Crystals that contain carbon: minimum direct gap and volume per atom

The table lists the minimum direct gap and volume per atom of 9 crystals that contain carbon, as calculated with LDA in SIESTA 5.4.2. The column of mean atomic mass is taken from the formulae and does not depend on the calculations.

```json
[
  {"crystal": "Na2Zn2TeC", "structure": "Pmm2", "mean atomic mass (u)": 52.73, "minimum direct gap (eV)": 0.30, "volume per atom (Å³)": 19.9},
  {"crystal": "SnC", "structure": "wurtzite", "mean atomic mass (u)": 65.36, "minimum direct gap (eV)": 1.26, "volume per atom (Å³)": 15.8},
  {"crystal": "Mg2C", "structure": "antifluorite", "mean atomic mass (u)": 20.21, "minimum direct gap (eV)": 1.60, "volume per atom (Å³)": 13.2},
  {"crystal": "MgCdC2O6", "structure": "R-3", "mean atomic mass (u)": 25.67, "minimum direct gap (eV)": 4.73, "volume per atom (Å³)": 9.9},
  {"crystal": "Si2CN4", "structure": "P2_1/m", "mean atomic mass (u)": 17.74, "minimum direct gap (eV)": 2.42, "volume per atom (Å³)": 8.9},
  {"crystal": "ZrSiC2", "structure": "P3m1", "mean atomic mass (u)": 35.83, "minimum direct gap (eV)": 0.69, "volume per atom (Å³)": 13.0},
  {"crystal": "GeSiC2", "structure": "P-4m2", "mean atomic mass (u)": 31.18, "minimum direct gap (eV)": 1.86, "volume per atom (Å³)": 11.0},
  {"crystal": "Sb2CO5", "structure": "Imm2", "mean atomic mass (u)": 41.94, "minimum direct gap (eV)": 1.07, "volume per atom (Å³)": 12.5},
  {"crystal": "SiC", "structure": "R-3m", "mean atomic mass (u)": 20.05, "minimum direct gap (eV)": 1.80, "volume per atom (Å³)": 10.8}
]
```

Values of volume per atom extend from 8.9 Å³, calculated for Si2CN4, up to 19.9 Å³, calculated for Na2Zn2TeC. A general tendency is observed for the minimum direct gap to fall as the volume per atom rises. An exception is formed by SnC and ZrSiC2: SnC has the larger volume per atom (15.8 Å³ against 13.0 Å³), yet its minimum direct gap is larger (1.26 eV against 0.69 eV). A further exception is formed by Mg2C and Sb2CO5: Mg2C has the larger volume per atom of the two (13.2 Å³ against 12.5 Å³), yet its minimum direct gap is larger than that of Sb2CO5 (1.60 eV against 1.07 eV).

LDA typically gives volumes slightly smaller than measured, so that the densities obtained are slightly too high.